Calculated outward shift of the neighbours, maximum gap near the Fermi level and defect formation energy for point defects in crystals that contain cadmium

This table gives calculated outward shift of the neighbours, maximum gap near the Fermi level and defect formation energy of 10 point defects in crystals that contain cadmium. The calculations were done with r2SCAN in VASP.

```
crystal      crystal structure                                                       defect  mean outward shift of neighbours (Å)  max. gap near the Fermi level (eV)  defect formation energy (eV)
Mg2ZnCdS4                  R3m          S vacancy (next to 3 Mg and 1 Zn), cell of 31 atoms                                −0.228                                 1.9                           4.4
ZnCd3Se2S2                P3m1                  Se vacancy (next to 4 Cd), cell of 31 atoms                                −0.248                                 1.5                           2.8
MgZnCdO3                P2_1/m                          Zn-on-Mg antisite, cell of 24 atoms                                 0.025                                 1.3                           2.9
ZnCd5Se4S2                P3m1             Se-on-S antisite (site 1 of 2), cell of 36 atoms                                 0.085                                 1.2                           0.1
ZnCdTe2                  P-4m2                          Te-on-Cd antisite, cell of 32 atoms                                 0.176                                 1.1                           2.6
In2CdO4                 spinel                                 Cd vacancy, cell of 27 atoms                                 0.114                                 1.0                           6.2
Cd4TeSeS2                   Pm                          Se-on-Te antisite, cell of 32 atoms                                −0.135                                 0.8                          −0.6
Zn3Cd3Te5Se               P3m1  Te-on-Zn antisite (next to 1 Se and 3 Te), cell of 36 atoms                                 0.319                                 0.6                           2.7
CdSe2                     Pa-3                          Se-on-Cd antisite, cell of 24 atoms                                 0.003                                 0.5                           2.3
Cd3Hg3Se4S2               P3m1                   S vacancy (next to 4 Cd), cell of 35 atoms                                −0.338                                 0.4                           3.0
```

No crystal in the table exceeds the outward shift of the neighbours of the Te-on-Zn antisite in Zn3Cd3Te5Se, 0.319 Å, and none falls below that of the S vacancy in Cd3Hg3Se4S2, −0.338 Å. No consistent trend connects the defect formation energies to the outward shifts of the neighbours in this set. Crystals that contain sulfur, 5 in number, average −0.173 Å in outward shift of the neighbours, compared with 0.127 Å for the rest.

Defect energies are given for neutral defects, with atoms exchanged with the pure elements.